For 11 crystals of two elements, we calculated the density of states near the Fermi level, Drude plasma energy and Fermi velocity with r2SCAN in the unnamed code, and the results are collected below. Structures were not relaxed in these runs but taken from a prior relaxation with PBEsol. Unlike the other columns, the mean atomic mass comes straight from the formula rather than from the calculations.

| crystal | structure | DOS within 0.2 eV of the Fermi level (states/eV per atom) | Drude plasma energy (eV) | mean atomic mass (u) | mean Fermi velocity (×10⁵ m/s) |
|---|---|---|---|---|---|
| RbS2 | I4/mmm | 1.081 | 2.82 | 49.9 | 2.57 |
| VGa2 | P6/mmm | 0.684 | 3.75 | 63.5 | 2.87 |
| TaCo3 | Cu3Au type | 0.673 | 4.46 | 89.4 | 3.13 |
| PdS | NiAs type | 0.470 | 4.59 | 69.2 | 4.35 |
| YGa2 | P6/mmm | 0.361 | 4.88 | 76.1 | 6.85 |
| TiGa | CsCl type | 1.088 | 4.92 | 58.8 | 3.00 |
| CuS | NiAs type | 0.692 | 5.74 | 47.8 | 4.69 |
| CoSi2 | fluorite | 0.319 | 6.56 | 38.4 | 7.95 |
| NiCu3 | P-6m2 | 0.488 | 6.58 | 62.3 | 5.73 |
| IrMo | P-3m1 | 0.724 | 6.64 | 144.1 | 5.21 |
| Li3Si | Cu3Au type | 0.491 | 7.10 | 12.2 | 6.83 |

A higher Fermi velocity tends to go with a higher Drude plasma energy, although not in every case. Comparing YGa2 and IrMo shows an exception. The Fermi velocity is higher for YGa2 (6.85 ×10⁵ m/s) than for IrMo (5.21 ×10⁵ m/s). The Drude plasma energy, however, is lower for YGa2 (4.88 eV) than for IrMo (6.64 eV). Likewise, PdS and TiGa do not follow the trend. The Fermi velocity of PdS is higher, at 4.35 ×10⁵ m/s against 3.00 ×10⁵ m/s for TiGa, yet the Drude plasma energy of PdS, 4.59 eV, is lower than that of TiGa, 4.92 eV. Averaged over the 3 entries that contain sulfur, the Drude plasma energy comes to 4.38 eV, against 5.61 eV for the remaining crystals.